### Calculated surface energy and mean nearest-neighbour distance of films that contain sulfur

Listed: surface energy and mean nearest-neighbour distance of 8 films that contain sulfur, computed with PET-OMat-S+D3(BJ) in UPET 0.3.1.

| crystal | crystal structure | film | surface energy (J/m²) | mean nearest-neighbour distance (Å) |
|---|---|---|---|---|
| Hf2P2S(11-20) | P-3m1 | 3.8 Å | 0.92 | 2.461 |
| BaAg2S2(11-20) | P-3m1 | 8.8 Å | 0.64 | 2.637 |
| Al2GaInS6(010) | Cm | 3.7 Å | 0.58 | 2.236 |
| CdS(001) | rock salt | 8.1 Å | 0.58 | 2.679 |
| CdZnS2(11-20) | P3m1 | 7.9 Å | 0.49 | 2.369 |
| Na3PS4(001) | I-43m | 13.8 Å | 0.48 | 2.336 |
| Cd4TeSeS2(010) | Cm | 4.3 Å | 0.37 | 2.537 |
| Cd3TeSeS(11-20) | P3m1 | 4.3 Å | 0.35 | 2.578 |

The surface energy ranges from 0.35 J/m² for Cd3TeSeS(11-20) to 0.92 J/m² for Hf2P2S(11-20). Knowing the mean nearest-neighbour distance of a crystal here says little about its surface energy.